The table gives density of states near the Fermi level, mean nearest-neighbour distance and density of 11 crystals of three elements. These are calculated values, obtained with AM05 in VASP. Unlike the other columns, mean atomic mass is not a calculated value. It is set by the formula.

```
crystal                    mean atomic mass (u)  DOS within 0.2 eV of the Fermi level (states/eV per atom)  mean nearest-neighbour distance (Å)  density (g/cm³)
Ti2NbN3 (P-3m1)                              38                                                      0.459                                2.117             6.53
MgNi3C (Pm-3m)                               42                                                      0.865                                2.042             6.58
Ti2TaAl6 (C222)                              49                                                      1.082                                2.705             4.92
V6SiGe (Pm-3)                                51                                                      1.403                                2.358             6.59
BaRuO3 (cubic perovskite)                    57                                                      0.765                                2.158             7.51
TaCrN2 (P4/mmm)                              65                                                      0.432                                2.107            11.24
CrWN2 (Imm2)                                 66                                                      0.620                                2.059            12.07
HfMoC2 (P-4m2)                               75                                                      0.491                                2.043             8.97
In2AsN (P3m1)                                80                                                      0.176                                2.292             6.19
HfW2N3 (P-3m1)                               98                                                      0.401                                2.155            15.76
TlPt5As (P4/mmm)                            179                                                      0.174                                2.595            18.19
```

The density ranges from 4.92 g/cm³ for Ti2TaAl6 to 18.19 g/cm³ for TlPt5As. Crystals with a higher density mostly have a higher mean atomic mass as well. An exception: BaRuO3 has a higher density than In2AsN (7.51 g/cm³, 6.19 g/cm³), but a lower mean atomic mass (57 u, 80 u). Density is mean atomic mass divided by volume per atom. In2AsN has the heavier atoms, but its volume per atom is 21.350 Å³, against 12.662 Å³ for BaRuO3. That makes In2AsN the less dense one.